# Calculated bulk modulus, Young's modulus and mean nearest-neighbour distance of crystals of space group Pmn2_1

This table gives bulk modulus, Young's modulus and mean nearest-neighbour distance for 9 crystals of space group Pmn2_1, all values calculated with MACE-MPA-0 in MACE.

| crystal | bulk modulus (GPa) | Young's modulus (GPa) | mean nearest-neighbour distance (Å) |
|---|---|---|---|
| ZrHfAs4 | 109.4 | 168 | 2.727 |
| CoAgSi2 | 96.8 | 77 | 2.336 |
| HfWO5 | 172.8 | 178 | 1.919 |
| BeCdO2 | 134.3 | 165 | 1.816 |
| CsRbPb2Br6 | 11.5 | 14 | 3.143 |
| Li2CdSiO4 | 79.2 | 103 | 1.811 |
| In2TeSe | 18.6 | 25 | 2.739 |
| AlGaInSb3 | 46.2 | 57 | 2.707 |
| ZrVCo2Si2 | 184.3 | 211 | 2.395 |

In most cases the Young's modulus is higher where the bulk modulus is higher. The tendency does not hold for CoAgSi2 and Li2CdSiO4: the bulk modulus of CoAgSi2 is higher (96.8 GPa against 79.2 GPa), while its Young's modulus is lower (77 GPa against 103 GPa). CsRbPb2Br6 has the lowest Young's modulus (14 GPa), and ZrVCo2Si2 the highest (211 GPa).